### Calculated distance to the site's neighbours, change in volume per atom and maximum gap near the Fermi level of point defects in crystals that contain carbon

This entry covers 16 point defects in crystals that contain carbon. Their distance to the site's neighbours, change in volume per atom and maximum gap near the Fermi level were calculated with LDA, using CP2K.

\begin{tabular}{lrrrrr}
\hline
crystal & crystal structure & defect & mean distance to neighbours (Å) & change in volume (\%) & max. gap near the Fermi level (eV) \\
\hline
Si2GeC & I-42d & Sb-doped, cell of 32 atoms & 2.4954 & 1.3 & 0.21 \\
Si3PbC4 & P3m1 & Bi-doped, cell of 32 atoms & 2.1981 & 4.0 & 0.22 \\
ZnGeSeC & I2\_12\_12\_1 & 12.5\% Ga, +3\% biaxial strain in the (100) plane & 1.9858 & -0.1 & 0.23 \\
Al4C3 & R-3m & Pb-doped, cell of 28 atoms & 2.1189 & 4.6 & 0.37 \\
Si7SnC8 & R3m & 4.76\% Ga & 1.9912 & 0.7 & 0.46 \\
Si2GeC3 & P3m1 & Ga-doped, cell of 24 atoms & 2.0211 & 1.2 & 0.57 \\
Si7GeC8 & R3m & 12.5\% N & 1.9047 & -0.8 & 0.65 \\
C & R-3m & 12.5\% B & 1.4851 & 0.8 & 0.65 \\
TiSi5C6 & P3m1 & 16.7\% N & 1.9086 & -1.3 & 0.66 \\
SnC & P6\_3mc & 6.25\% N & 2.1782 & 0.2 & 0.71 \\
SiPbC2 & P3m1 & Al-doped, cell of 48 atoms & 2.0560 & 0.2 & 0.77 \\
Si3SnC4 & P3m1 & 8.33\% In, −1.5\% biaxial strain in the (0001) plane & 2.1179 & 1.4 & 1.24 \\
GeSiC2 & P-6m2 & N-doped, cell of 36 atoms & 1.7971 & -1.7 & 1.28 \\
HgCN2 & P2\_1/c & Cd-doped, cell of 32 atoms & 2.2204 & -1.9 & 1.76 \\
SiC & wurtzite & N-doped, +1.5\% biaxial strain in the (0001) plane, cell of 36 atoms & 1.9313 & -0.6 & 2.35 \\
LaCO & C2/m & Y-doped, cell of 24 atoms & 2.2752 & -2.5 & 2.76 \\
\hline
\end{tabular}

Y-doped LaCO has the largest maximum gap near the Fermi level in the table, at 2.76 eV. Sb-doped Si2GeC has the smallest, at 0.21 eV. Where the maximum gap near the Fermi level is larger, the change in volume per atom is mostly smaller.

Compare Si3SnC4 with 8.33% In with ZnGeSeC with 12.5% Ga. The maximum gap near the Fermi level of Si3SnC4 with 8.33% In is larger, at 1.24 eV versus 0.23 eV. Its change in volume per atom, at 1.4 % versus -0.1 %, is larger all the same. Al-doped SiPbC2 too goes against the tendency when set beside Si7GeC8 with 12.5% N. It has the larger maximum gap near the Fermi level of the two, 0.77 eV compared with 0.65 eV for Si7GeC8 with 12.5% N. Its change in volume per atom, 0.2 %, is larger than the -0.8 % found for Si7GeC8 with 12.5% N.